Using GPAW with rSCAN, we obtained the density, lattice parameter a and minimum direct gap of 9 crystals with the wurtzite structure, listed below. Mean atomic masses are taken from the chemical formulas rather than from the calculations.

| crystal | density (g/cm³) | a (Å) | mean atomic mass (u) | minimum direct gap (eV) |
|---|---|---|---|---|
| MgTe | 3.728 | 4.58 | 76.0 | 3.09 |
| LiI | 3.338 | 4.56 | 66.9 | 4.95 |
| MgSe | 3.264 | 4.22 | 51.6 | 3.30 |
| AlAs | 3.696 | 4.01 | 51.0 | 2.25 |
| SiGe | 3.907 | 3.91 | 50.4 | 0.76 |
| SnC | 6.815 | 3.55 | 65.4 | 1.25 |
| MgO | 2.846 | 3.29 | 20.2 | 4.23 |
| BP | 2.981 | 3.19 | 20.9 | 2.89 |
| AlN | 3.270 | 3.11 | 20.5 | 4.95 |

As a general tendency, the mean atomic mass is higher in crystals whose lattice parameter a is larger. For AlAs and SnC the pattern is reversed: AlAs leads in lattice parameter a (4.01 Å against 3.55 Å), yet its mean atomic mass is lower (51.0 u against 65.4 u). In this set, the lattice parameter a spans 3.11 Å (AlN) to 4.58 Å (MgTe).